## Band gaps computed for crystals of space group I-4

The table lists band gaps for 13 crystals of space group I-4, calculated with HSE03 in VASP. Geometry relaxation was done separately, with PBEsol. The column of mean atomic mass was taken from the formulas, not computed.

| crystal | band gap (eV) | mean atomic mass (u) |
|---|---|---|
| AlGaInBiSb4 | 0.000 | 113.4 |
| GaInCu2Se4 | 0.877 | 78.4 |
| ZnIn2Se4 | 1.724 | 87.3 |
| TiSnS4 | 1.728 | 49.1 |
| ZnGaInSe4 | 1.951 | 80.8 |
| ZrSnS4 | 2.202 | 56.4 |
| HfSnS4 | 2.292 | 70.9 |
| Ga2CdS4 | 3.184 | 54.3 |
| AlGaCdS4 | 3.428 | 48.2 |
| Al2CdS4 | 3.877 | 42.1 |
| SnSiO4 | 4.775 | 35.1 |
| SiGeO4 | 6.404 | 27.5 |
| BeSO4 | 8.702 | 17.5 |

- The band gap ranges from 0.000 eV for AlGaInBiSb4 to 8.702 eV for BeSO4.
- Where the mean atomic mass is higher, the band gap is usually smaller.
- HfSnS4 and TiSnS4 go against this: HfSnS4 has the higher mean atomic mass (70.9 u against 49.1 u), yet its band gap is larger, 2.292 eV against 1.728 eV.
- The 3 crystals that contain oxygen have a mean band gap of 6.627 eV, the others one of 2.126 eV.